The values below were calculated, not measured. They cover shear modulus and effective hole mass for 8 crystals of space group Fm-3m and were obtained with LDA in SIESTA.

| crystal | shear modulus (GPa) | hole mass (mₑ) |
|---|---|---|
| Cs2CdPbI6 | 9.51 | 0.444 |
| Ba2TiPbO6 | 95.87 | 1.153 |
| BaCaLi2H6 | 52.90 | 0.254 |
| TiSnCl6 | 10.22 | 0.327 |
| TiSnPb2O6 | 66.61 | 0.507 |
| Sr2VAlO6 | 131.36 | 1.030 |
| TiSnF6 | 15.64 | 0.627 |
| Sr2SiGeO6 | 151.78 | 0.867 |

On the whole, a larger effective hole mass went with a higher shear modulus in this table. Cs2CdPbI6 and BaCaLi2H6 did not fit the tendency. Cs2CdPbI6 had the larger effective hole mass, 0.444 mₑ against 0.254 mₑ, and still the lower shear modulus, 9.51 GPa against 52.90 GPa. The largest effective hole mass was found for Ba2TiPbO6, at 1.153 mₑ. The smallest effective hole mass was that of BaCaLi2H6, at 0.254 mₑ.